Calculated Fermi velocity, density and density of states near the Fermi level of crystals of space group R3m

This table records the Fermi velocity, density and density of states near the Fermi level calculated for 6 crystals of space group R3m. VASP 6.6.1 was used with TPSS throughout.

| crystal | mean Fermi velocity (×10⁵ m/s) | density (g/cm³) | DOS within 0.2 eV of the Fermi level (states/eV per atom) |
|---|---|---|---|
| SiGeSn2 | 4.7 | 4.89 | 0.176 |
| B2SbN | 4.6 | 5.37 | 0.199 |
| InBSb2 | 4.5 | 5.80 | 0.210 |
| RuSnAs2 | 4.6 | 6.29 | 0.621 |
| ZrVCN | 4.0 | 6.54 | 0.454 |
| SiPb3 | 6.0 | 7.35 | 0.268 |

The density ranged from 4.89 g/cm³ for SiGeSn2 to 7.35 g/cm³ for SiPb3. In most cases, a higher density went with a higher density of states near the Fermi level. The tendency did not hold for SiPb3 and RuSnAs2. SiPb3 had a density of 7.35 g/cm³ and a density of states near the Fermi level of 0.268 states/eV per atom, while RuSnAs2 had 6.29 g/cm³ and 0.621 states/eV per atom, so the higher density came with the lower density of states near the Fermi level.